The table lists the density of states near the Fermi level and Fermi velocity of 9 crystals that contain oxygen, as calculated at the revPBE level with GPAW. All structures had been relaxed previously, using PBEsol. The column for the mean atomic mass is given by the formula and does not depend on the calculations.

| crystal | structure | DOS within 0.2 eV of the Fermi level (states/eV per atom) | mean atomic mass (u) | mean Fermi velocity (×10⁵ m/s) |
|---|---|---|---|---|
| LiCuO2 | P3m1 | 1.059 | 26 | 1.3 |
| TiO | rock salt | 0.603 | 32 | 5.8 |
| FeO | P4_2/mmc | 0.927 | 36 | 1.7 |
| RbO2 | I4/mmm | 1.890 | 39 | 1.0 |
| CuO | P4_2/mmc | 0.559 | 40 | 2.9 |
| GaCuSO | P3m1 | 0.309 | 45 | 3.6 |
| Ni2SeO | P4/mmm | 0.797 | 53 | 4.5 |
| GaCuSeO | R3m | 0.390 | 57 | 3.0 |
| LuNbO2 | R-3m | 0.409 | 75 | 6.0 |

Of all entries, RbO2 has the highest density of states near the Fermi level and GaCuSO the lowest, with 1.890 states/eV per atom and 0.309 states/eV per atom respectively. Where the mean atomic mass is higher, the density of states near the Fermi level is mostly lower. A departure from this tendency is seen for RbO2 and TiO. Although the mean atomic mass of RbO2 (39 u) is higher than that of TiO (32 u), its density of states near the Fermi level is higher, at 1.890 states/eV per atom against 0.603 states/eV per atom.